**Computed maximum atomic spin moment, maximum gap near the Fermi level and maximum shift of a host atom of point defects in crystals that contain titanium**

Each row is one of 9 point defects in crystals that contain titanium. The columns hold the maximum atomic spin moment, maximum gap near the Fermi level and maximum shift of a host atom. We calculated them in the unnamed plane-wave code with PBE.

<table>
<tr><th>crystal</th><th>crystal structure</th><th>defect</th><th>max. spin moment of an atom (μB)</th><th>max. gap near the Fermi level (eV)</th><th>max. shift of a host atom (Å)</th></tr>
<tr><td>HfTiO4</td><td>C2/m</td><td>Hf vacancy, cell of 35 atoms</td><td>0.37</td><td>2.5</td><td>1.28</td></tr>
<tr><td>TiCoSb</td><td>half-Heusler</td><td>F interstitial, cell of 25 atoms</td><td>0.58</td><td>0.2</td><td>0.96</td></tr>
<tr><td>Ti2N2O</td><td>Cmc2_1</td><td>N interstitial, cell of 31 atoms</td><td>0.14</td><td>0.6</td><td>0.67</td></tr>
<tr><td>Ba4Ti2PtO10</td><td>Cmce</td><td>Li interstitial, cell of 35 atoms</td><td>0.45</td><td>1.0</td><td>0.55</td></tr>
<tr><td>SrTiO3</td><td>cubic perovskite</td><td>O interstitial, cell of 41 atoms</td><td>1.09</td><td>1.2</td><td>0.31</td></tr>
<tr><td>ZrHfTi2O8</td><td>I-4</td><td>Ti vacancy (site 1 of 2), cell of 23 atoms</td><td>0.63</td><td>2.5</td><td>0.29</td></tr>
<tr><td>TiVP4O14</td><td>P1</td><td>V-on-P antisite (site 2 of 4), cell of 40 atoms</td><td>0.78</td><td>1.5</td><td>0.23</td></tr>
<tr><td>NaSr2LaTi4O12</td><td>P-42m</td><td>Na-on-Ti antisite, cell of 40 atoms</td><td>0.27</td><td>2.0</td><td>0.23</td></tr>
<tr><td>Ba3HfTi2O9</td><td>Pmm2</td><td>Hf-on-Ba antisite (site 2 of 2), cell of 30 atoms</td><td>0.27</td><td>2.7</td><td>0.22</td></tr>
</table>

The largest maximum atomic spin moment belongs to the O interstitial in SrTiO3 (1.09 μB). The smallest maximum atomic spin moment belongs to the N interstitial in Ti2N2O (0.14 μB). Knowing the maximum gap near the Fermi level of a crystal in this table does not tell you much about its maximum atomic spin moment.